Here are 14 crystals that contain boron with their longitudinal speed of sound, Young's modulus and formation energy. The values come from MACE-MPA-0 calculations run in MACE 0.3.16.

```
crystal       structure  longitudinal speed of sound (km/s)  Young's modulus (GPa)  formation energy (eV/atom)
Sc3PbB            Pm-3m                                4.95                  131.2                     -0.4804
InBP2             P-4m2                                5.06                   62.3                      0.0400
B4SbAsP2           Pmm2                                7.35                  174.0                     -0.0283
GaB2As2P           P3m1                                5.91                  128.6                     -0.0196
HfB2             P6/mmm                                7.02                  521.2                     -1.0272
TiTaB2             R-3m                                6.90                  343.0                     -0.5339
GaB3P4            P-43m                                7.67                  160.3                     -0.2001
GaB3Sb3P            R3m                                5.12                   95.6                      0.2210
VB2            P6_3/mmc                               10.94                  485.1                     -0.5996
B6AsP2N3           P31m                                9.44                  238.9                     -0.1583
AlBP2             P-4m2                                7.19                  106.8                     -0.2465
GaBP2             P-4m2                                6.56                  128.4                     -0.1801
BN          zinc blende                               14.88                  713.0                     -1.2727
Fe5CoNi2B8           Pm                                7.63                  329.1                     -0.3307
```

At the top end for formation energy is GaB3Sb3P with 0.2210 eV/atom. At the bottom is BN with -1.2727 eV/atom. Going up in formation energy, the Young's modulus mostly goes down: a higher formation energy tends to come with a lower Young's modulus. It doesn't hold for B4SbAsP2 and AlBP2. With -0.0283 eV/atom against -0.2465 eV/atom, B4SbAsP2 has the higher formation energy of the two, yet its Young's modulus (174.0 GPa) is higher than that of AlBP2 (106.8 GPa). B6AsP2N3 and Sc3PbB are another exception: B6AsP2N3 has the higher formation energy (-0.1583 eV/atom against -0.4804 eV/atom), but its Young's modulus is higher (238.9 GPa against 131.2 GPa). For the 8 crystals that contain phosphorus, the mean formation energy is -0.0715 eV/atom. For all the others it is -0.7074 eV/atom. Down one group of the periodic table, AlBP2 -0.2465 eV/atom, GaBP2 -0.1801 eV/atom, InBP2 0.0400 eV/atom, the formation energy climbs at each step.